## Minimum direct gap, electron affinity and ionisation energy of films that contain scandium

This entry collects calculated values of the minimum direct gap, electron affinity and ionisation energy for 12 films that contain scandium. All calculations were carried out in VASP 6.6.1 at the PBE level. Relaxation of the crystal structures had been carried out beforehand with PBEsol.

| crystal | crystal structure | film | minimum direct gap (eV) | electron affinity (eV) | ionisation energy (eV) |
|---|---|---|---|---|---|
| ScPO4(110) | I4_1/amd | 4.7 Å | 4.227 | 3.64 | 7.831 |
| Sc2O3(0001) | P-3m1 | 16.6 Å | 4.049 | 3.14 | 6.875 |
| Sc2SnO5(001) | – | 10 Å, O at the surface | 3.539 | 2.04 | 5.365 |
| ScNbO4(001) | P2/c | 10.1 Å | 3.082 | 3.66 | 6.741 |
| ScInN2(010) | Pna2_1 | 10.6 Å | 1.831 | 2.81 | 4.465 |
| ScGaN2(11-20) | R3m | 8.3 Å | 1.641 | 2.65 | 4.217 |
| ScAl2InN4(11-20) | P3m1 | 8.3 Å | 1.438 | 3.31 | 4.750 |
| ScAlN2(110) | P4/mmm | 17.2 Å | 1.054 | 2.54 | 3.589 |
| Sc4InN5(110) | C2/m | 12.1 Å | 0.912 | 2.99 | 3.899 |
| Sc2AlN3(001) | Immm | 9.2 Å | 0.879 | 2.40 | 3.276 |
| ScAl2P3(11-20) | P-6m2 | 3.6 Å | 0.604 | 4.60 | 5.113 |
| Sc2AlGaN4(110) | P4/mmm | 10.8 Å | 0.430 | 3.30 | 3.732 |

Among the crystals listed, ScPO4(110) has the largest minimum direct gap, at 4.227 eV, and Sc2AlGaN4(110) the smallest, at 0.430 eV. Crystals with a higher ionisation energy tend, on the whole, to have a larger minimum direct gap as well. The tendency does not hold for ScAl2P3(11-20) and ScGaN2(11-20). With an ionisation energy of 5.113 eV, ScAl2P3(11-20) exceeds ScGaN2(11-20) (4.217 eV) in this respect, but its minimum direct gap of 0.604 eV is smaller than that of ScGaN2(11-20), which is 1.641 eV. A further exception is Sc2AlGaN4(110), whose ionisation energy is higher than that of Sc2AlN3(001) (3.732 eV against 3.276 eV), yet whose minimum direct gap, at 0.430 eV, is smaller than the 0.879 eV found for Sc2AlN3(001). Of the crystals listed, 4 contain oxygen. Their minimum direct gap averages 3.724 eV, while the remaining crystals average 1.099 eV.